Band gaps of crystals of space group C2/c

Here we consider 11 crystals of space group C2/c and report their band gaps, which were calculated at the LDA level with GPAW. Structural relaxation had been carried out beforehand with r2SCAN+D3(BJ), and these structures were used without change. Unlike the other columns, the mean atomic mass is fixed by the formula and needs no calculation.

| crystal | mean atomic mass (u) | band gap (eV) |
|---|---|---|
| CF4 | 18 | 11.22 |
| SiF4 | 21 | 7.71 |
| CCl4 | 31 | 4.45 |
| OsO4 | 51 | 3.17 |
| HfTiS4 | 59 | 0.25 |
| FeC5O5 | 18 | 3.55 |
| CI4 | 104 | 0.98 |
| RuO4 | 33 | 2.32 |
| GeF4 | 30 | 5.49 |
| AsS | 53 | 1.50 |
| TiBr4 | 73 | 1.58 |

On the whole, the band gap is smaller where the mean atomic mass is higher, although the trend is not strict. Not every pair follows this pattern. Although GeF4 has a higher mean atomic mass than FeC5O5, 30 u versus 18 u, its band gap of 5.49 eV is larger than that of FeC5O5, which is 3.55 eV. For the 3 entries that contain fluorine, the mean band gap comes to 8.14 eV. The other entries average 2.23 eV. The largest band gap in the table belongs to CF4 (11.22 eV), and the smallest to HfTiS4 (0.25 eV).